Each row of the table is one of 12 crystals that contain tellurium, and the columns give the Young's modulus, Poisson's ratio, volume per atom and formation energy. All values come from calculations with PET-OMat-S+D3(BJ), run in UPET.

| crystal | Young's modulus (GPa) | Poisson's ratio | volume per atom (Å³) | formation energy (eV/atom) |
|---|---|---|---|---|
| Bi5As3Te6 (Pm) | 48 | 0.3097 | 30.526 | -0.05 |
| Sb2Te3 (R-3m) | 38 | 0.2502 | 31.931 | -0.13 |
| BiSb3Te6 (R-3m) | 41 | 0.2988 | 32.538 | -0.15 |
| BiSb3Te6 (C2/m) | 40 | 0.2785 | 32.474 | -0.15 |
| WMoTe4 (P-6m2) | 84 | 0.2251 | 24.327 | -0.18 |
| Mg2ZnAl3Sb3Te3 (Cm) | 55 | 0.3063 | 30.188 | -0.33 |
| Cd4HgTe3Se2 (Imm2) | 34 | 0.3679 | 32.276 | -0.36 |
| Zn5Te3Se2 (I-4m2) | 61 | 0.3076 | 25.932 | -0.48 |
| Mo2TeSe3 (P-3m1) | 81 | 0.2452 | 20.858 | -0.56 |
| ScSbTe2S (R3m) | 61 | 0.2440 | 27.256 | -0.70 |
| Sc2BiSbTe2Se4 (Cm) | 61 | 0.2678 | 26.451 | -0.94 |
| CaSc2Te2Se2 (P2/m) | 70 | 0.2364 | 27.489 | -1.56 |

As a general tendency, the Young's modulus is lower where the Poisson's ratio is higher. Not every pair follows the trend. Zn5Te3Se2, whose Poisson's ratio is higher than that of Sb2Te3 (0.3076 versus 0.2502), has a Young's modulus of 61 GPa, which is higher than the 38 GPa found for Sb2Te3. Among the crystals, 3 contain scandium. Their mean Poisson's ratio is 0.2494, compared with 0.2877 for the others.